Table of work function and density of states near the Fermi level for films with (111) faces

For 8 films with (111) faces, we calculated the work function and density of states near the Fermi level with AM05 in Quantum ESPRESSO 7.5, and the results are gathered in the table below. We take the crystal structures as relaxed earlier with PBEsol.

```
crystal       crystal structure                    film  work function (eV)  DOS within 0.2 eV of the Fermi level (states/eV per atom)
CoSi2(111)             fluorite                   9.2 Å               5.158                                                      0.655
Ni6CuPt(111)                  –  8 Å, Pt at the surface               5.318                                                      1.625
W2Mo7(111)                    –   8 Å, W at the surface               4.132                                                      0.658
Mo(111)                       –  8 Å, Mo at the surface               3.971                                                      0.720
PtSn2(111)             fluorite                   3.7 Å               4.069                                                      0.712
Ni3Cu(111)                    –  8 Å, Cu at the surface               5.096                                                      1.425
Nb2Mo7(111)                   –  8 Å, Nb at the surface               3.510                                                      0.825
Fe2Mo7(111)                   –  8 Å, Fe at the surface               4.289                                                      0.762
```

The work function ranges from 3.510 eV for Nb2Mo7(111) up to 5.318 eV for Ni6CuPt(111). In this table, the density of states near the Fermi level and the work function show no clear relation to each other. The 4 crystals that contain molybdenum have a mean work function of 3.975 eV, while the others have a mean of 4.910 eV.